For 10 crystals that contain germanium, we calculated the elastic constant C11, Poisson's ratio and elastic constant C44 with r2SCAN+rVV10, using the unnamed code. The results are collected in the table below.

\begin{tabular}{lrrrr}
\hline
crystal & structure & C11 (GPa) & Poisson's ratio & C44 (GPa) \\
\hline
MgGeO3 & R-3 & 388.0 & 0.2601 & 95 \\
SiGe3 & P-4m2 & 168.3 & 0.2027 & 72 \\
Ge2SeS & R-3m & 133.0 & 0.1945 & 72 \\
MgZnGe2O6 & R3 & 387.6 & 0.2979 & 65 \\
InGe2SbS5 & P3m1 & 93.6 & 0.2912 & 19 \\
InGe2BiS5 & P3m1 & 86.4 & 0.3190 & 16 \\
SiGeS4 & P-4m2 & 173.3 & 0.2550 & 12 \\
ScInGe2S5 & P3m1 & 91.1 & 0.3147 & 8 \\
ZnGe2SnO5 & P3m1 & 192.1 & 0.3624 & 5 \\
HfZnGe2O5 & P3m1 & 206.3 & 0.3533 & 4 \\
\hline
\end{tabular}

As a rule, though not a strict one, the Poisson's ratio decreases as the elastic constant C44 increases. MgZnGe2O6 and SiGeS4 run against this pattern. MgZnGe2O6 has the higher elastic constant C44 (65 GPa vs. 12 GPa), and still its Poisson's ratio, 0.2979, is higher than the 0.2550 found for SiGeS4. Splitting the table, we find a mean Poisson's ratio of 0.3379 for the 3 crystals that contain zinc and of 0.2625 for all others. Looking at the Poisson's ratio, the largest value belongs to ZnGe2SnO5 (0.3624) and the smallest to Ge2SeS (0.1945).